**The density of states near the Fermi level, work function and surface energy of films that contain lanthanum**

For 15 films that contain lanthanum, the table shows the density of states near the Fermi level, work function and surface energy. These were obtained from PBE calculations in SIESTA.

```
crystal         crystal structure    film  DOS within 0.2 eV of the Fermi level (states/eV per atom)  work function (eV)  surface energy (J/m²)
LaCo2B2(100)               I4/mmm   3.6 Å                                                      0.519                3.31                    2.3
LaMnSi2(001)                 Cmcm   8.1 Å                                                      0.643                3.29                    1.4
LaSi(100)                    Cmcm   6.9 Å                                                      0.854                2.85                    1.3
La2CdCu2(100)                Cmmm   8.7 Å                                                      1.016                2.44                    1.2
LaNiIrAs2(100)             P4/nmm   4.4 Å                                                      0.582                3.59                    1.0
LaMgHg2(110)              Heusler  10.5 Å                                                      0.537                2.70                    0.9
LaMg(110)               CsCl type  14.0 Å                                                      1.068                2.57                    0.9
La6MgIn(010)                   Cm   9.4 Å                                                      1.425                2.00                    0.9
LaAu2Sn(110)              Heusler   7.7 Å                                                      0.495                3.65                    0.9
La3Y(0001)               P6_3/mmc  12.0 Å                                                      1.945                2.37                    0.9
La3In(111)             Cu3Au type   5.9 Å                                                      1.326                2.44                    0.8
SrLaBi(100)                I4/mmm   4.9 Å                                                      1.797                1.46                    0.8
SrLa(11-20)               WC type   9.6 Å                                                      1.930                1.34                    0.7
LaIn3(111)             Cu3Au type  11.1 Å                                                      0.516                3.29                    0.7
LaC2(110)                  I4/mmm   5.5 Å                                                      0.327                2.10                    0.6
```

At the top of the range in density of states near the Fermi level stands La3Y(0001), with 1.945 states/eV per atom. At the bottom stands LaC2(110), with 0.327 states/eV per atom. The density of states near the Fermi level and the work function tend to move in opposite directions. Where the density of states near the Fermi level is higher, the work function is mostly smaller. LaMnSi2(001) and LaC2(110) go against this tendency. The density of states near the Fermi level of LaMnSi2(001) is higher, 0.643 states/eV per atom against 0.327 states/eV per atom. Yet its work function is larger, 3.29 eV against 2.10 eV. La3Y(0001) and SrLa(11-20) have nearly the same density of states near the Fermi level, 1.945 states/eV per atom and 1.930 states/eV per atom. Their work function differs clearly, 2.37 eV against 1.34 eV.